**Crystals of space group P2_13: Poisson's ratio and volume per atom**

We calculate the Poisson's ratio and volume per atom of 8 crystals of space group P2_13 with PBEsol, running GPAW 26.7.0, and collect the results in this table.

```
crystal,Poisson's ratio,volume per atom (Å³)
SnSO,0.411,15.582
OsPb,0.407,18.592
OsSi,0.333,13.334
HfSO,0.325,15.053
CoGe,0.297,11.973
RuSi,0.293,12.946
CoSi,0.277,10.639
FeSi,0.245,10.813
```

In most cases, a crystal whose Poisson's ratio is higher also has a larger volume per atom. SnSO breaks the pattern relative to OsPb. Its Poisson's ratio is higher (0.411 against 0.407), while its volume per atom is smaller (15.582 Å³ against 18.592 Å³). The 4 crystals that contain silicon have a mean volume per atom of 11.933 Å³. The others average 15.300 Å³. The table's largest volume per atom belongs to OsPb (18.592 Å³), its smallest to CoSi (10.639 Å³).